Using Quantum ESPRESSO at the PBEsol level, we obtain the maximum zone-centre phonon frequency without LO shift, band gap and minimum optical phonon frequency for 11 crystals that contain zirconium. The table below summarizes them.

| crystal | max. phonon at Γ, no LO shift (cm⁻¹) | band gap (eV) | min. optical phonon at Γ (cm⁻¹) |
|---|---|---|---|
| ZrW3N4 (Pm-3m) | 532.1 | 0.000 | −337.9 |
| Ca2ZrSnO6 (Fm-3m) | 868.0 | 3.732 | −232.1 |
| CaZrO3 (cubic perovskite) | 609.4 | 3.303 | −181.4 |
| PbZrO3 (Amm2) | 555.5 | 2.606 | −72.1 |
| ZrIn2F6 (C2/m) | 565.2 | 2.662 | 36.9 |
| ZrHfO4 (Pmmn) | 660.0 | 4.205 | 42.5 |
| ZrHf3O8 (P-42m) | 714.3 | 4.448 | 83.6 |
| Zr3HfO8 (P-42m) | 705.0 | 4.130 | 99.5 |
| ZrV2 (cubic Laves) | 256.4 | 0.000 | 127.7 |
| ZrRu3C (Pm-3m) | 545.6 | 0.000 | 164.3 |
| ZrAlAu (half-Heusler) | 257.8 | 0.451 | 194.7 |

Crystals with a higher maximum zone-centre phonon frequency without LO shift mostly have a larger band gap as well. Compare Ca2ZrSnO6 with ZrHfO4. The maximum zone-centre phonon frequency without LO shift of Ca2ZrSnO6 is higher (868.0 cm⁻¹ against 660.0 cm⁻¹), while its band gap is smaller (3.732 eV against 4.205 eV). Consider PbZrO3 and ZrRu3C. Their maximum zone-centre phonon frequency without LO shift nearly coincides at 555.5 cm⁻¹ and 545.6 cm⁻¹, while the band gap takes the distinct values 2.606 eV and 0.000 eV. PBEsol usually underestimates band gaps compared with measurement. A minus sign in front of a phonon frequency marks it as imaginary. The structure that yields it does not remain stable in this form.